## Computed volume per atom, Fermi velocity and formation energy of crystals of space group P4/mmm

The table below gives the volume per atom, Fermi velocity and formation energy of 10 crystals of space group P4/mmm, all calculated with WC in GPAW.

```json
[
  {"crystal": "Al2RhIr", "volume per atom (Å³)": 13.4, "mean Fermi velocity (×10⁵ m/s)": 4.494, "formation energy (eV/atom)": -1.00},
  {"crystal": "Al2SbP", "volume per atom (Å³)": 19.8, "mean Fermi velocity (×10⁵ m/s)": 6.114, "formation energy (eV/atom)": -0.03},
  {"crystal": "LiInS", "volume per atom (Å³)": 21.4, "mean Fermi velocity (×10⁵ m/s)": 6.692, "formation energy (eV/atom)": -0.58},
  {"crystal": "AlInAs2", "volume per atom (Å³)": 20.6, "mean Fermi velocity (×10⁵ m/s)": 6.811, "formation energy (eV/atom)": -0.10},
  {"crystal": "TiTaC2", "volume per atom (Å³)": 10.5, "mean Fermi velocity (×10⁵ m/s)": 6.967, "formation energy (eV/atom)": -0.85},
  {"crystal": "YPbBi2", "volume per atom (Å³)": 28.7, "mean Fermi velocity (×10⁵ m/s)": 7.144, "formation energy (eV/atom)": -0.41},
  {"crystal": "HfTiN2", "volume per atom (Å³)": 10.6, "mean Fermi velocity (×10⁵ m/s)": 7.573, "formation energy (eV/atom)": -1.85},
  {"crystal": "In2SbP", "volume per atom (Å³)": 24.1, "mean Fermi velocity (×10⁵ m/s)": 7.581, "formation energy (eV/atom)": 0.07},
  {"crystal": "Ga2SbP", "volume per atom (Å³)": 20.2, "mean Fermi velocity (×10⁵ m/s)": 8.150, "formation energy (eV/atom)": 0.08},
  {"crystal": "Al2Ir", "volume per atom (Å³)": 17.0, "mean Fermi velocity (×10⁵ m/s)": 8.314, "formation energy (eV/atom)": -0.64}
]
```

Of the crystals in the table, YPbBi2 has the largest volume per atom, 28.7 Å³, and TiTaC2 the smallest volume per atom, 10.5 Å³. There is a tendency for the formation energy to be higher in crystals whose volume per atom is larger. Compare YPbBi2 with Ga2SbP: volume per atom 28.7 Å³ against 20.2 Å³, formation energy -0.41 eV/atom against 0.08 eV/atom. The volume per atom of YPbBi2 is larger, and still its formation energy is lower. LiInS is another exception. Its volume per atom is larger than that of Al2SbP (21.4 Å³ against 19.8 Å³), yet its formation energy is lower (-0.58 eV/atom against -0.03 eV/atom).